Using the unnamed code with PBE, we calculated the volume per atom and density for 12 crystals that contain copper. The table shows what came out. The column with the mean atomic mass needs no calculation, since the formula fixes it.

| crystal | structure | volume per atom (Å³) | density (g/cm³) | mean atomic mass (u) |
|---|---|---|---|---|
| Cu5Mo | P-3m1 | 12.9 | 8.9 | 68.95 |
| ZnCu | Cmcm | 13.2 | 8.1 | 64.46 |
| Cu2Re | P4/nmm | 13.6 | 12.8 | 104.43 |
| CuMo | WC type | 14.2 | 9.3 | 79.75 |
| Al2Cu | P-62m | 14.8 | 4.4 | 39.17 |
| Al11Cu5 | C2 | 14.8 | 4.3 | 38.41 |
| Al4Cu | P6_3/mmc | 15.6 | 3.7 | 34.29 |
| NiCu3 | P3m1 | 15.8 | 6.6 | 62.33 |
| Cd3CuO | P4mm | 17.1 | 8.1 | 83.36 |
| Cu4Sn3 | Cmcm | 18.0 | 8.0 | 87.19 |
| Al2Cu | P4/m | 24.0 | 2.7 | 39.17 |
| LaCuTe2 | R-3m | 29.3 | 6.5 | 114.41 |

Of the crystals in the table, Cu2Re has the highest density, at 12.8 g/cm³, and Al2Cu (P4/m) has the lowest density, at 2.7 g/cm³. On the whole, the mean atomic mass goes up with the density: where the density is higher, the mean atomic mass tends to be higher too. The tendency does not hold everywhere. Compare Cu5Mo and LaCuTe2: the density is 8.9 g/cm³ for Cu5Mo and 6.5 g/cm³ for LaCuTe2, while the mean atomic mass is 68.95 u for Cu5Mo and 114.41 u for LaCuTe2, so the mean atomic mass of Cu5Mo is lower. The atoms of LaCuTe2 are heavier on average, yet each takes up 29.3 Å³, compared with 12.9 Å³ for Cu5Mo. Density is the mean atomic mass divided by the volume per atom, and here the difference in volume is large enough to make LaCuTe2 the less dense crystal.